PBE calculations performed in CP2K 2026.2 provide the band gap and elastic constant C13 of the 13 crystals that contain selenium collected here.

```
crystal,structure,band gap (eV),C13 (GPa)
Ni2SeS,P-6m2,0.0,95.96
Pb3Se2S,P-3m1,0.3,36.96
Zn3Se2S,I-4m2,1.3,48.44
ZrSeO,P4/nmm,0.6,94.52
CdSnSeS,P4/mmm,0.0,27.14
LiY3Se2S3,P-62m,2.1,18.68
ZrSiSe,P4/nmm,0.0,67.43
HgPbSe2,R-3m,0.0,39.13
Pb2SeS,P3m1,1.2,10.60
Y2TeSe2,I-4m2,0.4,36.50
Pb7Se3S4,R-3m,0.5,37.12
LiInSe,P4/mmm,0.0,0.83
AlTlSeS,P4/mmm,0.0,44.92
```

No crystal in the table exceeds the elastic constant C13 of Ni2SeS (95.96 GPa), and none falls below that of LiInSe (0.83 GPa). Band gap and elastic constant C13 do not appear to be related in any clear way here. These calculations say nothing about whether all of the crystals can be made, and some exist only on paper.